# A table of calculated change in volume per atom, maximum atomic spin moment and maximum gap near the Fermi level for point defects in crystals that contain aluminium

For 6 point defects in crystals that contain aluminium, the change in volume per atom, maximum atomic spin moment and maximum gap near the Fermi level were computed at the PBEsol level with the unnamed plane-wave code. The values are given in the table.

<table>
<tr><th>crystal</th><th>crystal structure</th><th>defect</th><th>change in volume (%)</th><th>max. spin moment of an atom (μB)</th><th>max. gap near the Fermi level (eV)</th></tr>
<tr><td>ScAlO3</td><td>R3c</td><td>25% Pb</td><td>11.2</td><td>0.1</td><td>2.45</td></tr>
<tr><td>Al2O3</td><td>R-3c</td><td>Nb-doped, cell of 70 atoms</td><td>1.7</td><td>1.1</td><td>4.26</td></tr>
<tr><td>BaLaAlS4</td><td>P2_1/m</td><td>Gd-doped, cell of 28 atoms</td><td>-0.7</td><td>6.9</td><td>1.28</td></tr>
<tr><td>AlN</td><td>wurtzite</td><td>C-doped, +2.4% biaxial strain in the (0001) plane, cell of 48 atoms</td><td>0.0</td><td>0.3</td><td>3.03</td></tr>
<tr><td>AlGaP2Se8</td><td>C2</td><td>6.25% Cl</td><td>1.7</td><td>0.2</td><td>0.45</td></tr>
<tr><td>AlBN2</td><td>Pmc2_1</td><td>Pb-doped, cell of 32 atoms</td><td>4.5</td><td>0.2</td><td>1.90</td></tr>
</table>

Among these crystals, the change in volume per atom was largest for ScAlO3 with 25% Pb, with 11.2 %, and smallest for Gd-doped BaLaAlS4, with -0.7 %. In general, a larger change in volume per atom went together with a smaller maximum atomic spin moment, although not in every case. One deviation concerned Nb-doped Al2O3 and C-doped AlN. Although Nb-doped Al2O3 had the larger change in volume per atom, with 1.7 % against 0.0 %, its maximum atomic spin moment (1.1 μB) was larger than that of C-doped AlN (0.3 μB).